## Calculated maximum gap near the Fermi level, distance to the site's neighbours, substitution energy and change in volume per atom for point defects in crystals that contain lead

For 11 point defects in crystals that contain lead, the maximum gap near the Fermi level, distance to the site's neighbours, substitution energy and change in volume per atom were computed at the r2SCAN level with VASP. The values are given in the table.

\begin{tabular}{lrrrrrr}
\hline
crystal & crystal structure & defect & max. gap near the Fermi level (eV) & mean distance to neighbours (Å) & substitution energy (eV) & change in volume (\%) \\
\hline
Li2GePbS4 & I-42m & Al-doped, cell of 32 atoms & 2.6 & 2.24 & -0.67 & 0.111 \\
Pb3O4 & Pbam & Ga-doped, cell of 28 atoms & 1.1 & 2.32 & -0.15 & 2.371 \\
PbTe & rock salt & Se-doped, cell of 32 atoms & 0.9 & 3.17 & -0.20 & -0.947 \\
Pb4Se3S & P4/mmm & Cl-doped, cell of 32 atoms & 0.4 & 3.17 & -0.20 & 0.321 \\
PbAs2O6 & P-31m & Ti-doped, cell of 27 atoms & 2.4 & 1.96 & -4.26 & -1.457 \\
PbSe & rock salt & S-doped, cell of 32 atoms & 0.6 & 3.04 & 0.06 & -0.596 \\
GaPbBO4 & Pnma & Si-doped, cell of 28 atoms & 2.7 & 1.82 & -0.52 & -5.391 \\
MgPbTeSe & R3m & Al-doped, cell of 28 atoms & 0.7 & 2.97 & 1.18 & -1.702 \\
Pb6Te2Se3S & P3m1 & Sb-doped, cell of 36 atoms & 0.5 & 2.96 & 1.83 & -0.278 \\
Ba2HfPbO6 & Fm-3m & Sb-doped, cell of 40 atoms & 2.5 & 2.03 & -1.11 & -0.047 \\
Ca3PbO & Pm-3m & Cl-doped, cell of 35 atoms & 0.2 & 2.68 & 4.04 & 3.960 \\
\hline
\end{tabular}

The extremes of the substitution energy were 4.04 eV for Cl-doped Ca3PbO and -4.26 eV for Ti-doped PbAs2O6. A higher substitution energy was, as a rule, accompanied by a smaller maximum gap near the Fermi level. The tendency did not hold for Si-doped GaPbBO4 compared with Ti-doped PbAs2O6: with a higher substitution energy (-0.52 eV against -4.26 eV), Si-doped GaPbBO4 had a larger maximum gap near the Fermi level, 2.7 eV against 2.4 eV.